# Data for crystals that contain sulfur: elastic constant C12 and mean nearest-neighbour distance

Listed below are 15 crystals that contain sulfur with their elastic constant C12 and mean nearest-neighbour distance. All values were computed with PET-OMat-S+D3(BJ) using UPET.

| crystal | C12 (GPa) | mean nearest-neighbour distance (Å) |
|---|---|---|
| K2S (antifluorite) | 13.8 | 3.18 |
| Ga4TeSe2S (R3m) | 22.6 | 2.47 |
| Ga8Te2SeS5 (P3m1) | 23.4 | 2.43 |
| Sc2SeS2 (P-3m1) | 26.5 | 2.45 |
| LiInS2 (I-42d) | 33.5 | 2.41 |
| Sn3Se5S (P31m) | 37.4 | 2.67 |
| Mg6Te2Se3S (P3m1) | 40.6 | 2.57 |
| Cd3HgSe3S (R3m) | 42.2 | 2.59 |
| PtSn2S6 (P-3m1) | 44.0 | 2.52 |
| ZnCd3SeS3 (R3m) | 45.6 | 2.44 |
| ZnHgS2 (P3m1) | 46.4 | 2.38 |
| Hf2P2S (P-3m1) | 47.2 | 2.56 |
| MgZn2SeS2 (P3m1) | 48.0 | 2.36 |
| Mo4Te4Se3S (P3m1) | 48.2 | 2.59 |
| Lu2HgS4 (spinel) | 61.9 | 2.59 |

The elastic constant C12 ranges from 13.8 GPa for K2S to 61.9 GPa for Lu2HgS4. The data show no systematic dependence of mean nearest-neighbour distance on elastic constant C12. For the 3 members that contain mercury, the mean elastic constant C12 is 50.2 GPa. For all other members it is 35.9 GPa.